# Table of Fermi velocity, maximum zone-centre phonon frequency without LO shift and minimum optical phonon frequency for crystals of space group P6_3/mmc

The table below lists the Fermi velocity, maximum zone-centre phonon frequency without LO shift and minimum optical phonon frequency of 7 crystals of space group P6_3/mmc, which I calculated with PBE in VASP.

| crystal | mean Fermi velocity (×10⁵ m/s) | max. phonon at Γ, no LO shift (cm⁻¹) | min. optical phonon at Γ (cm⁻¹) |
|---|---|---|---|
| NaS | 1.2 | 432.6 | 67 |
| Co | 3.2 | 234.8 | 109 |
| Rh | 4.0 | 236.2 | 89 |
| Ru | 5.0 | 222.3 | 105 |
| AlC | 5.0 | 652.7 | 145 |
| Re | 5.3 | 171.4 | 84 |
| Al | 13.0 | 314.0 | 79 |

For these crystals, knowing the Fermi velocity says little about the maximum zone-centre phonon frequency without LO shift. In this set, the Fermi velocity is highest for Al and lowest for NaS.